### Computed values of surface energy and mean nearest-neighbour distance for films with (100) faces

Calculations with MACE-MPA-0 in MACE were carried out for 15 films with (100) faces, and the resulting surface energy and mean nearest-neighbour distance are tabulated below.

| crystal | crystal structure | film | surface energy (J/m²) | mean nearest-neighbour distance (Å) |
|---|---|---|---|---|
| BaSrCa2Sb2O(100) | I4mm | 9.6 Å | 0.724 | 2.77 |
| TaW(100) | C2/m | 16.0 Å | 3.338 | 2.75 |
| Zr4CoAu(100) | I422 | 13.3 Å | 1.561 | 2.69 |
| MoGe2(100) | Pnma | 12.6 Å | 1.510 | 2.62 |
| Ta4NiRu(100) | I422 | 12.5 Å | 2.449 | 2.59 |
| NbNi3(100) | Pmmn | 6.4 Å | 2.173 | 2.53 |
| GaInAs2(100) | C2 | 14.8 Å | 0.488 | 2.53 |
| TiVSi3Ge(100) | C2 | 8.3 Å | 1.626 | 2.50 |
| V8Au(100) | I4/mmm | 4.4 Å | 2.717 | 2.50 |
| CoMoSi(100) | Pnma | 9.1 Å | 3.207 | 2.33 |
| WMo3C4(100) | Imm2 | 4.3 Å | 3.288 | 2.09 |
| Sr2HfTiO6(100) | I4/m | 5.7 Å | 0.872 | 2.02 |
| AlIn2Cu3O6(100) | C2/m | 7.0 Å | 1.592 | 1.88 |
| TaAlO4(100) | I-4m2 | 7.6 Å | 0.799 | 1.87 |
| RuB2(100) | Pmmn | 7.1 Å | 2.407 | 1.87 |

For the crystals listed here, the surface energy cannot be predicted from the mean nearest-neighbour distance in any clear way. The crystals BaSrCa2Sb2O(100) and TaW(100) have nearly the same mean nearest-neighbour distance (2.77 Å and 2.75 Å), yet their values of surface energy differ clearly: 0.724 J/m² against 3.338 J/m².